What follows is a table of 7 crystals of space group C2/m with their mean nearest-neighbour distance and longitudinal speed of sound, each value calculated with MACE-MPA-0 in MACE.

<table>
<tr><th>crystal</th><th>mean nearest-neighbour distance (Å)</th><th>longitudinal speed of sound (km/s)</th></tr>
<tr><td>Sc2Si2O7</td><td>1.7235</td><td>8.8</td></tr>
<tr><td>Ti2Co3Pt2Ir</td><td>2.6514</td><td>5.6</td></tr>
<tr><td>ZrTa5N6</td><td>2.1503</td><td>5.5</td></tr>
<tr><td>Ba2TaBiO6</td><td>2.1977</td><td>4.9</td></tr>
<tr><td>RuSnPb2O6</td><td>2.1382</td><td>4.7</td></tr>
<tr><td>Hf4CoCu</td><td>2.7826</td><td>3.9</td></tr>
<tr><td>Sn4TeSeS2</td><td>2.9873</td><td>3.6</td></tr>
</table>

Sn4TeSeS2 comes out with the largest mean nearest-neighbour distance in the table (2.9873 Å), and Sc2Si2O7 with the smallest mean nearest-neighbour distance (1.7235 Å). The longitudinal speed of sound and the mean nearest-neighbour distance broadly run against each other here, so that a higher longitudinal speed of sound usually comes with a smaller mean nearest-neighbour distance. An example that does not follow the pattern is Ti2Co3Pt2Ir, whose longitudinal speed of sound of 5.6 km/s exceeds the 4.7 km/s of RuSnPb2O6, while the mean nearest-neighbour distance of Ti2Co3Pt2Ir (2.6514 Å) is larger than that of RuSnPb2O6 (2.1382 Å).